### Summary of density of states near the Fermi level and Fermi velocity for crystals of the WC type

For 6 crystals of the WC type, the density of states near the Fermi level and Fermi velocity were calculated with optB88-vdW, using SIESTA, and are summarised in the table. Structures relaxed previously with PBEsol were used for these calculations. Mean atomic masses are given for reference and were obtained from the formulae, not from the calculations.

| crystal | DOS within 0.2 eV of the Fermi level (states/eV per atom) | mean Fermi velocity (×10⁵ m/s) | mean atomic mass (u) |
|---|---|---|---|
| TiCo | 1.33 | 2.241 | 53.4 |
| CrC | 0.31 | 3.818 | 32.0 |
| TaCo | 1.42 | 2.823 | 119.9 |
| NbCo | 1.33 | 3.218 | 75.9 |
| MnCo | 1.28 | 3.238 | 56.9 |
| FeNi | 0.93 | 3.203 | 57.3 |

At the ends of the range of the Fermi velocity stand CrC (3.818 ×10⁵ m/s) and TiCo (2.241 ×10⁵ m/s). Crystals with a higher density of states near the Fermi level tend to have a lower Fermi velocity, though not without exceptions. The tendency does not hold for TaCo compared with TiCo. With density of states near the Fermi level values of 1.42 states/eV per atom and 1.33 states/eV per atom, their Fermi velocities are 2.823 ×10⁵ m/s and 2.241 ×10⁵ m/s, so the Fermi velocity of TaCo is higher.